## Calculated change in volume per atom and distance to the site's neighbours for point defects in crystals that contain rubidium

We ran SevenNet-0+D3(BJ) calculations in SevenNet 0.13.0 on 7 point defects in crystals that contain rubidium, and the table shows the resulting change in volume per atom and distance to the site's neighbours.

```
crystal    crystal structure                                                             defect  change in volume (%)  mean distance to neighbours (Å)
RbZn4As3              P4/mmm                                         Cs-doped, cell of 32 atoms                   1.4                           3.8702
Rb2S            antifluorite                                                              25% I                   8.7                           3.6279
Rb2MnS2                 Ibam                                                             25% Ba                  -0.7                           3.4819
RbBr                    Immm  Ba-doped, +3% biaxial strain in the (110) plane, cell of 32 atoms                  -0.1                           3.2639
Rb2NaFeF6              Fm-3m                                          K-doped, cell of 40 atoms                  -0.7                           2.9832
RbNiCl3             P6_3/mmc                                         Cr-doped, cell of 30 atoms                   1.1                           2.3775
RbVF3       cubic perovskite                                          W-doped, cell of 40 atoms                   3.2                           2.1306
```

In this table the distance to the site's neighbours and the change in volume per atom show no clear relation to each other.